## Calculated effective hole mass and volume per atom for crystals that contain oxygen

For 12 crystals that contain oxygen, effective hole mass and volume per atom were calculated with WC using SIESTA 5.4.2 and are tabulated below.

```
crystal    structure  hole mass (mₑ)  volume per atom (Å³)
KMg4AsO3       P-6m2           0.780                 17.88
Ba2TiPbO6      Fm-3m           1.179                 14.15
LaTaO4          P2/c           1.862                 13.63
Ag6AsPO6          R3           0.926                 13.62
WMoO6           P2_1           1.652                 13.62
Ag3PO3           R3c           0.621                 13.28
NaLaHf2O6      I-42m           1.143                 13.19
Sr3P2O8         R-3m           1.855                 12.50
LiCu7O4         P2/m           0.508                 12.42
TaNbAg2O6         R3           1.914                 11.99
Zn3GaInO6        R3m           0.949                 11.90
ScGaO3          P3m1           0.900                 10.84
```

The effective hole mass is largest for TaNbAg2O6 (1.914 mₑ) and smallest for LiCu7O4 (0.508 mₑ). These entries show no clear dependence of the effective hole mass on the volume per atom. The calculations leave open whether every crystal here can be made. Some exist only on paper.